Here 8 crystals that contain manganese are listed with band gap on the k-point mesh, formation energy and maximum atomic spin moment. These values were calculated in VASP with PBE+U. Gaps under 0.1 eV are given as zero.

\begin{tabular}{lrrr}
\hline
crystal & gap on the k-point mesh (eV) & formation energy (eV/atom) & max. spin moment of an atom (μB) \\
\hline
Li2Ti3MnO8 (R-3m) & 1.16 & -3.055 & 4.55 \\
MnAg4O3 (Ama2) & 0.00 & -0.635 & 4.51 \\
SrMnCuF6 (P-31c) & 0.00 & -2.981 & 4.64 \\
Li2MnC2O6 (P2\_1/c) & 3.83 & -2.109 & 4.64 \\
Ca2MnOsO6 (I4/m) & 0.00 & -2.392 & 4.46 \\
K2MnO2 (Ibam) & 1.40 & -1.635 & 4.47 \\
BaMnCuF7 (C2/c) & 1.10 & -2.972 & 3.83 \\
CaV4Mn3O12 (Cm) & 0.29 & -2.464 & 4.53 \\
\hline
\end{tabular}

At -0.635 eV/atom, MnAg4O3 has the highest formation energy in the table. At the other end stands Li2Ti3MnO8, with -3.055 eV/atom. The maximum atomic spin moment does not follow the formation energy in any clear way here. Not every crystal listed here is known to be makeable. Some exist only as calculated structures.